We calculate the mean nearest-neighbour distance, bulk modulus and refractive index of 15 crystals that contain oxygen with PBEsol, using VASP, and collect the results in the table below. Whether all of these crystals can be made is a question these calculations do not answer. Some exist only on paper.

| crystal | structure | mean nearest-neighbour distance (Å) | bulk modulus (GPa) | long-wavelength refractive index |
|---|---|---|---|---|
| SrZrTeO2 | P4/mmm | 2.453 | 92.80 | 2.7 |
| BaSrTi2O6 | R3m | 2.063 | 142.32 | 2.5 |
| ZrO2 | Pca2_1 | 2.068 | 209.47 | 2.4 |
| HfO2 | P4_2/nmc | 2.057 | 207.36 | 2.3 |
| BaNaHfNbO6 | F-43m | 2.170 | 181.99 | 2.3 |
| Lu2Zr2O7 | Fd-3m | 2.113 | 182.41 | 2.2 |
| Sr2ZrHfO6 | P4/mmm | 2.222 | 170.50 | 2.1 |
| CaZn3O4 | I-42m | 2.006 | 124.52 | 2.1 |
| HfSi2SnO8 | Immm | 1.843 | 248.89 | 2.1 |
| LuScAl2O6 | P-3m1 | 1.918 | 199.47 | 2.0 |
| Ca2WMoO8 | I-4 | 1.896 | 81.95 | 2.0 |
| MgZrB2O6 | R-3 | 1.529 | 144.74 | 1.9 |
| Ba2WMoO8 | I-4 | 1.940 | 63.45 | 1.9 |
| MgSiO3 | Imm2 | 1.815 | 210.00 | 1.8 |
| MgO | rock salt | 2.105 | 161.15 | 1.8 |

This set of crystals shows no clear link between mean nearest-neighbour distance and bulk modulus. Split the table into the 4 crystals that contain hafnium and the rest. The mean bulk modulus is 202.19 GPa in the first group and 146.57 GPa in the second. LuScAl2O6 and Ca2WMoO8 have nearly the same mean nearest-neighbour distance (1.918 Å and 1.896 Å) but clearly different bulk moduli: 199.47 GPa and 81.95 GPa.